The following table contains calculated band gap and ionisation energy for 9 films that contain hafnium. All calculations used PBEsol and were run in CP2K.

| crystal | crystal structure | film | band gap (eV) | ionisation energy (eV) |
|---|---|---|---|---|
| HfO2(100) | – | 8 Å, O at the surface | 4.135 | 7.2 |
| ZrHfO4(010) | Pc | 10.5 Å | 3.881 | 7.3 |
| La2MgHfO6(11-20) | – | 11 Å, O at the surface | 3.853 | 5.9 |
| Ba2HfO4(001) | I4/mmm | 20.0 Å | 3.195 | 3.8 |
| Zr2Hf3O10(001) | – | 8 Å, Zr at the surface | 3.057 | 5.1 |
| HfTiO4(100) | C2/m | 5.0 Å | 2.585 | 5.9 |
| Hf3Ge2O10(001) | – | 8 Å, Ge at the surface | 2.435 | 7.0 |
| HfSnO4(100) | Cmmm | 13.5 Å | 1.188 | 7.5 |
| Hf3W2O10(001) | – | 8 Å, W at the surface | 0.174 | 3.8 |

The data do not reveal any clear connection between the ionisation energy and the band gap.